# A table of crystals of space group Pmm2 with their bulk modulus, lattice parameter c and Debye temperature

For 11 crystals of space group Pmm2, the bulk modulus, lattice parameter c and Debye temperature given below were calculated with PET-OMAD-S+D3(BJ) using UPET 0.3.1. The formula alone fixes the mean atomic mass, so this column is not a calculated result.

| crystal | bulk modulus (GPa) | mean atomic mass (u) | c (Å) | elastic Debye temperature (K) |
|---|---|---|---|---|
| Cd4Te3Se | 47.7 | 113.93 | 6.3024 | 155 |
| AlIn3Sb4 | 49.2 | 107.31 | 6.3439 | 206 |
| MgZn5Te6 | 51.1 | 93.07 | 6.0613 | 211 |
| Zn4Te3Se | 57.3 | 90.41 | 5.8759 | 230 |
| AlIn3As4 | 61.8 | 83.89 | 5.9194 | 250 |
| GaInAs2 | 62.7 | 83.60 | 5.7994 | 262 |
| Mg4Te3Se | 39.8 | 69.87 | 6.1848 | 176 |
| MgZn5Se6 | 64.1 | 68.75 | 5.6266 | 260 |
| AlIn3P4 | 74.2 | 61.92 | 5.7163 | 315 |
| AlIn3N4 | 152.8 | 53.43 | 4.7998 | 427 |
| MgZn5S6 | 77.2 | 45.30 | 5.3540 | 339 |

The highest Debye temperature belongs to AlIn3N4, at 427 K. The lowest belongs to Cd4Te3Se, at 155 K. The Debye temperature and the bulk modulus tend to rise together: a higher Debye temperature usually means a higher bulk modulus. The tendency does not hold for GaInAs2 and MgZn5Se6. Although GaInAs2 has the higher Debye temperature, 262 K compared with 260 K, its bulk modulus of 62.7 GPa is lower than the 64.1 GPa of MgZn5Se6. Replacing one element by the next one down its group lowers the Debye temperature each time: MgZn5S6 339 K, MgZn5Se6 260 K, MgZn5Te6 211 K.